Here we look at 13 iron-doped crystals that contain oxygen. For each one, the density of states near the Fermi level and maximum atomic spin moment were calculated with PBEsol, using the unnamed code.

```
crystal      crystal structure                      defect  DOS within 0.4 eV of the Fermi level (states/eV per atom)  max. spin moment of an atom (μB)
MnNi3O4                   P2/m  Fe-doped, cell of 32 atoms                                                        0.4                             3.745
Mg2VO4                  spinel  Fe-doped, cell of 28 atoms                                                        0.3                             3.718
BaRuO3                P6_3/mmc  Fe-doped, cell of 30 atoms                                                        0.5                             3.413
Sr2TiMoO6                 I4/m  Fe-doped, cell of 40 atoms                                                        0.3                             3.303
MgCo3O4                   P2/m  Fe-doped, cell of 32 atoms                                                        0.7                             3.261
Al2Co3GeO8                Imm2  Fe-doped, cell of 28 atoms                                                        0.4                             3.180
CoPdO2                    R-3m  Fe-doped, cell of 28 atoms                                                        0.4                             2.883
Sr2CrO4                 I4/mmm  Fe-doped, cell of 35 atoms                                                        0.4                             2.666
BaCu3O4                   Cmmm  Fe-doped, cell of 32 atoms                                                        0.3                             2.424
BaRu2O6                  P-31m  Fe-doped, cell of 27 atoms                                                        0.4                             1.712
Ba4LaRu3O12               C2/m  Fe-doped, cell of 40 atoms                                                        0.4                             1.616
IrO2                  P4_2/mnm  Fe-doped, cell of 24 atoms                                                        0.5                             0.907
Sr2VO4                  I4/mmm  Fe-doped, cell of 35 atoms                                                        0.3                             0.580
```

The largest maximum atomic spin moment in this table is that of Fe-doped MnNi3O4, 3.745 μB, while the smallest is that of Fe-doped Sr2VO4, 0.580 μB. If you compare the maximum atomic spin moment with the density of states near the Fermi level, you will not find any clear pattern here.